Calculated electron affinity, ionisation energy and mean nearest-neighbour distance for films that contain fluorine

The table lists electron affinity, ionisation energy and mean nearest-neighbour distance for 8 films that contain fluorine. All values were calculated with HSE06 in the unnamed code.

```
crystal        crystal structure    film  electron affinity (eV)  ionisation energy (eV)  mean nearest-neighbour distance (Å)
BaMgF4(010)               Cmc2_1   7.3 Å                    1.05                     9.6                                2.075
CaF2(311)               fluorite  16.3 Å                    1.20                     8.8                                2.272
Ca2SF2(11-20)              P-3m1   9.7 Å                    1.29                     5.2                                2.386
Sr2NF(001)                 Fd-3m   5.3 Å                    1.39                     2.7                                2.483
La2SeNF(010)                C2/m   8.1 Å                    1.82                     4.5                                2.399
BaAgSeF(100)              P4/nmm   8.6 Å                    2.18                     4.2                                2.590
SrGeF6(110)                Fm-3m  11.9 Å                    2.69                     9.7                                1.866
BaNiF6(11-20)               R-3m   3.7 Å                    5.98                    10.2                                1.891
```

Knowing the electron affinity of a crystal here says little about its ionisation energy.